Calculations with AM05 in SIESTA supply the effective electron mass and band gap of 10 crystals of two elements, and the table collects the results. Before these calculations, the crystal structures had been relaxed with a different method, namely PBEsol. The mean atomic mass given in the table is not a result of the calculations but follows directly from the chemical formula.

```
crystal  structure  mean atomic mass (u)  electron mass (mₑ)  band gap (eV)
Si9Ge5         R3m                    44                 0.3          0.394
SiGe           R3m                    50                 0.3          0.532
AgBr     rock salt                    94                 0.2          0.879
SiC            R3m                    20                 0.4          1.859
SnS2         I-42d                    61                 0.3          1.923
GeS2         I-42d                    46                 0.8          2.409
SiS2         I-42d                    31                 0.5          2.874
NaBr     rock salt                    51                 0.3          4.387
BN        wurtzite                    12                 0.4          5.105
SiO2      P6_3/mmc                    20                 2.8          6.262
```

The two ends of the table in effective electron mass are SiO2, with 2.8 mₑ, and AgBr, with 0.2 mₑ, the former having the largest effective electron mass and the latter the smallest effective electron mass. On the whole, the effective electron mass and the mean atomic mass move in opposite directions: where the effective electron mass is larger, the mean atomic mass is mostly lower, with some exceptions. GeS2 and SiC run against this tendency. GeS2 has the larger effective electron mass (0.8 mₑ against 0.4 mₑ), while its mean atomic mass of 46 u is higher than the 20 u of SiC.